# Table of effective electron mass and band gap for crystals that contain cadmium

This table gives effective electron mass and band gap for 18 crystals that contain cadmium. Calculations done in VASP at the SCAN level. Note on geometry. Relaxed earlier with PBEsol, a different method. Mean atomic mass was taken from the chemical formula. No calculation involved.

| crystal | electron mass (mₑ) | band gap (eV) | mean atomic mass (u) |
|---|---|---|---|
| Zn3Cd2SeS4 (R3m) | 0.16 | 1.3 | 63 |
| LaScCdO4 (I4mm) | 0.68 | 1.2 | 51 |
| CdTe (zinc blende) | 0.08 | 1.0 | 120 |
| Zn4CdS5 (R3m) | 0.19 | 2.1 | 53 |
| MgCd4Te2Se3 (R3m) | 0.11 | 0.7 | 97 |
| AlInCdO4 (R3m) | 0.25 | 1.5 | 45 |
| Cd4Te3Se (P-43m) | 0.08 | 0.9 | 114 |
| Cd2TeSe (P-4m2) | 0.08 | 0.8 | 108 |
| MgCdGe2O6 (R3) | 0.27 | 3.1 | 38 |
| Ga2CdS4 (I-4) | 0.23 | 2.7 | 54 |
| ZnCd3Se4 (P3m1) | 0.10 | 1.1 | 90 |
| MnCdS2 (Cm) | 0.26 | 1.8 | 58 |
| MnCdSeS (Cm) | 0.12 | 0.9 | 70 |
| CdSnO3 (C2/m) | 0.17 | 0.9 | 56 |
| V2ZnCdO7 (C2) | 1.98 | 2.7 | 36 |
| Cd4TeSeS2 (P-4m2) | 0.10 | 0.8 | 90 |
| CdSe (zinc blende) | 0.09 | 1.0 | 96 |
| Cd4TeSe3 (P-43m) | 0.08 | 0.8 | 102 |

Split the table. The 5 crystals that contain oxygen have a mean effective electron mass of 0.67 mₑ. The remaining ones have 0.13 mₑ. Most crystals here follow one pattern. The larger the effective electron mass, the lower the mean atomic mass. A few break it. Compare MnCdS2 and Zn4CdS5. MnCdS2 has the larger effective electron mass, 0.26 mₑ against 0.19 mₑ. But its mean atomic mass is higher, 58 u against 53 u.